Calculated Fermi velocity and density of states near the Fermi level for crystals of space group P3m1 that contain oxygen

r2SCAN calculations in VASP 6.6.1 gave the Fermi velocity and density of states near the Fermi level listed here for 9 crystals of space group P3m1 that contain oxygen. Relaxation of the structures had been done with PBEsol, ahead of the calculations listed here. Unlike the other columns, the mean atomic mass followed directly from the formula.

```
crystal  mean atomic mass (u)  mean Fermi velocity (×10⁵ m/s)  DOS within 0.2 eV of the Fermi level (states/eV per atom)
TiSnO                   60.86                            4.51                                                       0.42
ZnCuO2                  40.23                            2.25                                                       0.64
Ni2TeO                  65.25                            3.60                                                       0.82
CuHgO2                  74.03                            1.95                                                       0.78
InAgSO                  67.69                            3.07                                                       0.36
GaAuSO                  78.69                            2.41                                                       0.45
HfTeO                  107.36                            3.49                                                       0.19
Co2TeO                  65.37                            2.94                                                       0.35
AlWCO                   59.71                            3.37                                                       0.41
```

At the top of the range in Fermi velocity stood TiSnO with 4.51 ×10⁵ m/s, and at the bottom CuHgO2 with 1.95 ×10⁵ m/s. In this set, density of states near the Fermi level and Fermi velocity appeared unrelated. Whether every crystal listed here can actually be made was not established by these calculations. Some are known only as calculated structures.